# Crystals with the wurtzite structure: band gaps

The following table gathers calculated band gaps for 13 crystals with the wurtzite structure. The calculations were performed in Elk 10.4.9 at the PBE level. The geometries used here are those obtained from an earlier relaxation with r2SCAN. The column giving the mean atomic mass is derived from the formula, not from the calculations.

```
crystal,mean atomic mass (u),band gap (eV)
CdO,64,0.000
InAs,95,0.000
WN,99,0.000
SiGe,50,0.454
InP,73,0.645
BP,21,1.031
GaP,50,1.373
AlP,29,1.946
GaN,42,1.950
ZnS,49,2.211
SiC,20,2.277
AlN,20,4.241
BN,12,5.205
```

Replacing one element by the one below it in the same group does not change the band gap in a consistent direction, as the series BP 1.031 eV, AlP 1.946 eV, GaP 1.373 eV, InP 0.645 eV shows. A higher mean atomic mass tends to go with a smaller band gap in this table. The tendency does not hold for ZnS and BP. Although the mean atomic mass of ZnS is higher (49 u as against 21 u), its band gap of 2.211 eV is larger than the 1.031 eV of BP.